**Results for crystals that contain zinc: band gap and effective electron mass**

The band gap and effective electron mass in this table rest on calculations with LDA in VASP 6.6.1 and cover 15 crystals that contain zinc. The calculations use crystal structures relaxed beforehand with another method, PBE. The formula gives the mean atomic mass directly. It is not an outcome of the calculations. The calculations leave open whether all of these crystals can be made, and some of them exist only on paper.

```
crystal       structure  band gap (eV)  electron mass (mₑ)  mean atomic mass (u)
MgZnF4          P-42_1m          4.412                0.50                    28
Zn2SiGeN4            Pc          2.419                0.25                    36
Zn4Si2GeSnN8         P1          1.781                0.22                    39
ScZn4InO7      P6_3/mmc          1.157                0.20                    41
Zn2SiSnN4            Pc          1.230                0.18                    42
HfZn2O4          spinel          2.417                0.33                    53
Zn3CdSeS3            Cm          1.213                0.12                    60
MgZnSe2          P6_3mc          1.334                0.11                    62
ZnCd4S5            Imm2          0.887                0.10                    68
Zn2Cd3HgS6         P3m1          0.497                0.08                    72
Zn2CdSe2S            Cm          0.738                0.08                    72
Zn5TeSe3S          Imm2          0.749                0.08                    72
Y3ZnTlP4          P-43m          0.959                0.67                    73
ZnCd4Se5           Imm2          0.311                0.04                    91
ZnPbSeS             R3m          0.999                0.27                    96
```

The table places MgZnF4 at the top in band gap with 4.412 eV and ZnCd4Se5 at the bottom with 0.311 eV. A larger band gap generally goes along with a lower mean atomic mass in this table, although the trend is not strict. ZnPbSeS runs against this trend. Its band gap is larger than that of Zn2Cd3HgS6 (0.999 eV against 0.497 eV), yet its mean atomic mass is higher (96 u against 72 u). A mean band gap of 0.729 eV holds for the 5 crystals that contain cadmium, against 1.746 eV for the rest.